## Table of defect formation energy, outward shift of the neighbours and maximum shift of a host atom for point defects in crystals that contain cadmium

Below are the defect formation energy, outward shift of the neighbours and maximum shift of a host atom of 11 point defects in crystals that contain cadmium. Every value was computed with PBEsol using the unnamed plane-wave code.

\begin{tabular}{lrrrrr}
\hline
crystal & crystal structure & defect & defect formation energy (eV) & mean outward shift of neighbours (Å) & max. shift of a host atom (Å) \\
\hline
HfCdO3 & R3c & O vacancy, cell of 69 atoms & 4.61 & -0.087 & 0.62 \\
CdCu2SnO4 & P312 & O vacancy (4-fold site), cell of 23 atoms & 3.22 & -0.258 & 0.50 \\
Zn3Cd2Te2S3 & R3m & S vacancy (site 2 of 3), cell of 29 atoms & 3.06 & -0.358 & 0.47 \\
ZnCd4Te4Se & I-4m2 & Te-on-Cd antisite (next to 2 Se and 2 Te), cell of 30 atoms & 2.61 & 0.123 & 0.44 \\
La2CdNiSb4 & P-4m2 & Ni-on-Sb antisite (site 2 of 3), cell of 32 atoms & 1.64 & -0.146 & 0.31 \\
MgCdTe2 & P3m1 & Mg vacancy, cell of 35 atoms & 3.74 & -0.250 & 0.30 \\
Mg2Zn3CdO6 & P3m1 & O vacancy (site 2 of 6), cell of 47 atoms & 3.99 & -0.019 & 0.20 \\
CdAg2GeTe4 & I-4 & Cd-on-Ge antisite, cell of 32 atoms & 0.09 & 0.140 & 0.20 \\
KCd4P3 & R-3m & P-on-Cd antisite (3-fold site), −3\% biaxial strain in the (0001) plane, cell of 32 atoms & 1.31 & -0.149 & 0.18 \\
MgZnCd2S4 & Pm & Cd-on-Zn antisite, cell of 32 atoms & 0.23 & 0.163 & 0.17 \\
MgZnCdTe3 & P3m1 & Zn-on-Mg antisite (site 2 of 2), cell of 48 atoms & 0.91 & -0.115 & 0.12 \\
\hline
\end{tabular}

The defect formation energy and the maximum shift of a host atom go roughly together in this table, in that a higher defect formation energy usually comes with a larger maximum shift of a host atom. This does not hold for the O vacancy in Mg2Zn3CdO6 and the Te-on-Cd antisite in ZnCd4Te4Se. The defect formation energy of the O vacancy in Mg2Zn3CdO6 is higher (3.99 eV against 2.61 eV), but its maximum shift of a host atom of 0.20 Å is smaller than the 0.44 Å of the Te-on-Cd antisite in ZnCd4Te4Se. The 3 crystals that contain oxygen have a mean defect formation energy of 3.94 eV, compared with 1.70 eV for the rest. The defect formation energy is highest for the O vacancy in HfCdO3 and lowest for the Cd-on-Ge antisite in CdAg2GeTe4, at 4.61 eV and 0.09 eV respectively.

For the defect energies, the defects are neutral and the pure elements serve as the source and sink of atoms.